This table holds 10 magnesium vacancies in crystals that contain oxygen. Each row gives the outward shift of the neighbours and maximum atomic spin moment, calculated with PBEsol in VASP.

| crystal | crystal structure | defect | mean outward shift of neighbours (Å) | max. spin moment of an atom (μB) |
|---|---|---|---|---|
| MgCr2O4 | spinel | Mg vacancy, cell of 27 atoms | 0.131 | 2.675 |
| MgVCrO4 | Imma | Mg vacancy, cell of 27 atoms | 0.080 | 2.673 |
| Mg2TiO4 | Imma | Mg vacancy (4-fold site), cell of 27 atoms | 0.139 | 0.422 |
| MgZnCdO3 | Cmc2_1 | Mg vacancy, cell of 23 atoms | 0.181 | 0.385 |
| Mg2SnO4 | spinel | Mg vacancy, cell of 27 atoms | 0.164 | 0.298 |
| Mg2Zn2CdO5 | Cm | Mg vacancy (site 2 of 2), cell of 29 atoms | 0.222 | 0.262 |
| MgSiO3 | Pnma | Mg vacancy, cell of 39 atoms | 0.071 | 0.249 |
| Mg3ZnO4 | R-3m | Mg vacancy (site 1 of 2), cell of 31 atoms | 0.128 | 0.239 |
| Mg5ZnO6 | C2/m | Mg vacancy (site 3 of 3), cell of 23 atoms | 0.106 | 0.220 |
| MgZnO2 | R-3m | Mg vacancy, cell of 27 atoms | 0.178 | 0.151 |

We find no clear link between the maximum atomic spin moment and the outward shift of the neighbours in these crystals. At the top of the maximum atomic spin moment scale stands the Mg vacancy in MgCr2O4, with 2.675 μB. At the bottom stands the Mg vacancy in MgZnO2, with 0.151 μB.